### A computational survey of density of states near the Fermi level and lattice parameter a in crystals of space group Imma that contain manganese

Using GPAW at the PBE level, we have calculated the density of states near the Fermi level and lattice parameter a of 6 crystals of space group Imma that contain manganese. The results are collected in the table below.

\begin{tabular}{lrr}
\hline
crystal & DOS within 0.2 eV of the Fermi level (states/eV per atom) & a (Å) \\
\hline
TiVMn & 0.613 & 4.8473 \\
HfVMn & 0.664 & 5.0354 \\
ZrVMn & 0.830 & 5.0586 \\
LaMnFe & 1.129 & 5.2171 \\
ZrTaMn & 0.770 & 5.2287 \\
ZrNbMn & 0.858 & 5.2766 \\
\hline
\end{tabular}

Across the table, the lattice parameter a spans from 4.8473 Å in TiVMn up to 5.2766 Å in ZrNbMn. On the whole, the data show a positive tendency, with a higher density of states near the Fermi level mostly found alongside a larger lattice parameter a. ZrTaMn and ZrVMn run counter to this tendency. The lattice parameter a of ZrTaMn (5.2287 Å) exceeds that of ZrVMn (5.0586 Å), whereas the density of states near the Fermi level of ZrTaMn (0.770 states/eV per atom) is lower than that of ZrVMn (0.830 states/eV per atom). The mean lattice parameter a is 4.9804 Å for the 3 crystals that contain vanadium and 5.2408 Å for all others.